Listed here are the entropy at 298 K and density of states near the Fermi level of 13 crystals that contain vanadium. Each value was computed with PBEsol in Quantum ESPRESSO.

| crystal | structure | entropy at 298 K (J/(K·mol of atoms)) | DOS within 0.2 eV of the Fermi level (states/eV per atom) |
|---|---|---|---|
| VN | WC type | 10.23 | 0.2 |
| VB2 | P6/mmm | 10.24 | 0.4 |
| TiVC2 | P4/mmm | 13.25 | 0.4 |
| Ti2VC3 | I4/mmm | 13.47 | 0.4 |
| V2C | CdI2 type | 16.07 | 0.5 |
| VMoC2 | P-3m1 | 16.14 | 0.7 |
| V3Si | Pm-3n | 24.34 | 1.5 |
| VSe | WC type | 26.40 | 0.9 |
| TaV2 | cubic Laves | 30.26 | 1.3 |
| VZn3 | Cu3Au type | 30.48 | 0.5 |
| VPd | P4/mmm | 31.02 | 0.9 |
| VPt | P4/mmm | 31.71 | 0.7 |
| VRh | P4/mmm | 32.28 | 1.1 |

- Where the density of states near the Fermi level is higher, the entropy at 298 K is mostly higher as well.
- An exception is V3Si. It has a higher density of states near the Fermi level than VPt (1.5 states/eV per atom and 0.7 states/eV per atom), yet a lower entropy at 298 K (24.34 J/(K·mol of atoms) and 31.71 J/(K·mol of atoms)).
- Crystals that contain carbon, 4 of them, have a mean entropy at 298 K of 14.73 J/(K·mol of atoms). The remaining ones have a mean of 25.22 J/(K·mol of atoms).